We calculate the maximum shift of a host atom and outward shift of the neighbours of 18 silicon vacancies with PET-MAD-S 1.6, using UPET, and collect the values in the table below.

| crystal | crystal structure | defect | max. shift of a host atom (Å) | mean outward shift of neighbours (Å) |
|---|---|---|---|---|
| Si7Ge3 | R3m | Si vacancy (site 4 of 7), cell of 39 atoms | 1.54 | -0.52 |
| SiGeS4 | I-4 | Si vacancy, cell of 29 atoms | 0.92 | -0.52 |
| Si7Sn5 | Cm | Si vacancy (site 1 of 7), cell of 23 atoms | 1.74 | -0.42 |
| SiGeSn2 | P-4m2 | Si vacancy, cell of 31 atoms | 0.38 | -0.36 |
| Si2Ge | C2/m | Si vacancy (next to 2 Ge and 2 Si), −3% biaxial strain in the (001) plane, cell of 35 atoms | 0.59 | -0.36 |
| Si4Ge5Sn | Imm2 | Si vacancy (site 3 of 4), cell of 29 atoms | 0.32 | -0.29 |
| Si2Sn | P3m1 | Si vacancy (next to 1 Si and 3 Sn), cell of 23 atoms | 0.34 | -0.28 |
| Si9Ge5 | R3m | Si vacancy (site 5 of 9), cell of 41 atoms | 0.38 | -0.27 |
| PtRuRe2Si2 | Pmn2_1 | Si vacancy (next to 3 Pt, 5 Re and 1 Ru), cell of 23 atoms | 0.19 | -0.07 |
| Si3C | P3m1 | Si vacancy (site 8 of 9), cell of 35 atoms | 2.17 | -0.04 |
| TiTaSi4 | Amm2 | Si vacancy (site 2 of 4), cell of 29 atoms | 0.23 | -0.04 |
| Si3Ge4Sn | P3m1 | Si vacancy (site 1 of 3), cell of 31 atoms | 0.35 | -0.01 |
| RuSi | CsCl type | Si vacancy, cell of 31 atoms | 0.08 | 0.05 |
| Si15C | Amm2 | Si vacancy (site 5 of 11), cell of 31 atoms | 0.42 | 0.10 |
| ThOsSi3 | I4mm | Si vacancy (5-fold site), cell of 24 atoms | 0.24 | 0.17 |
| Si5Ge | Pm | Si vacancy (site 10 of 10), cell of 23 atoms | 0.81 | 0.18 |
| Si7Ge | R3m | Si vacancy (site 4 of 7), cell of 31 atoms | 0.83 | 0.19 |
| Si3Ge | Amm2 | Si vacancy (next to 1 Ge and 3 Si), +0.75% biaxial strain in the (11-20) plane, cell of 31 atoms | 0.71 | 0.42 |

In this table, the outward shift of the neighbours does not follow the maximum shift of a host atom in any clear way. The Si vacancy in Si3C has the largest maximum shift of a host atom in the table, 2.17 Å, and the Si vacancy in RuSi has the smallest, 0.08 Å.